## Films that contain titanium: calculated ionisation energy and minimum direct gap

The table below lists the ionisation energy and minimum direct gap of 12 films that contain titanium, calculated with LDA in GPAW. All calculations start from structures relaxed beforehand with PBEsol.

\begin{tabular}{lrrrr}
\hline
crystal & crystal structure & film & ionisation energy (eV) & minimum direct gap (eV) \\
\hline
Ti3Ta2O10(001) & – & 7 Å, Ta at the surface & 4.0 & 0.3 \\
TiSnS4(110) & Imma & 10.0 Å & 6.4 & 0.8 \\
TiSiC2(11-20) & P3m1 & 6.5 Å & 4.5 & 0.8 \\
ZrTiPb2O6(010) & Amm2 & 4.0 Å & 5.2 & 1.1 \\
TiGeO4(010) & Cmmm & 12.9 Å & 8.1 & 1.3 \\
TiO2(001) & rutile & 4.4 Å & 5.7 & 1.3 \\
Hf3Ti2O10(100) & – & 9 Å, Ti at the surface & 6.3 & 1.4 \\
BaTiAg2Se4(001) & I222 & 4.2 Å & 5.8 & 1.5 \\
HfTiO4(100) & C2/m & 15.1 Å & 6.3 & 2.3 \\
ZrTiO4(100) & Pmma & 7.8 Å & 7.0 & 2.9 \\
TiGe2O6(001) & C2 & 11.6 Å & 8.6 & 3.5 \\
Li2TiF6(001) & P4\_2/mnm & 17.8 Å & 8.6 & 4.6 \\
\hline
\end{tabular}

The minimum direct gap and the ionisation energy tend to rise together: where the minimum direct gap is larger, the ionisation energy is mostly higher too. HfTiO4(100) and TiGeO4(010) run against this tendency. HfTiO4(100) has the larger minimum direct gap of the two (2.3 eV and 1.3 eV), while its ionisation energy is lower (6.3 eV and 8.1 eV).